# Properties of crystals that contain oxygen: net spin moments per atom

For 9 crystals that contain oxygen, the net spin moments per atom were computed with SCAN using VASP 6.6.1, and the results are given in the table. For the relaxation of the structures, which was done first, PBE was used. Unlike the other columns, the mean atomic mass is derived from the formula rather than from the calculations.

| crystal | structure | net moment per atom (μB) | mean atomic mass (u) |
|---|---|---|---|
| Li6CoO4 | P4_2/nmc | 0.3 | 15.0 |
| MgMnO2 | R-3m | 1.2 | 27.8 |
| MgFe2O4 | I4_1/amd | 0.0 | 28.6 |
| MnO | I-4m2 | 0.0 | 35.5 |
| Ca2NbRuO6 | I4/m | 0.1 | 37.0 |
| CrWO4 | Cmmm | 0.0 | 50.0 |
| GdScO3 | Pnma | 1.4 | 50.0 |
| CrIrO4 | Cmmm | 0.0 | 51.4 |
| PtIrO4 | Cmmm | 0.2 | 75.2 |

For the crystals listed, the mean atomic mass varies without any clear dependence on the net spin moment per atom.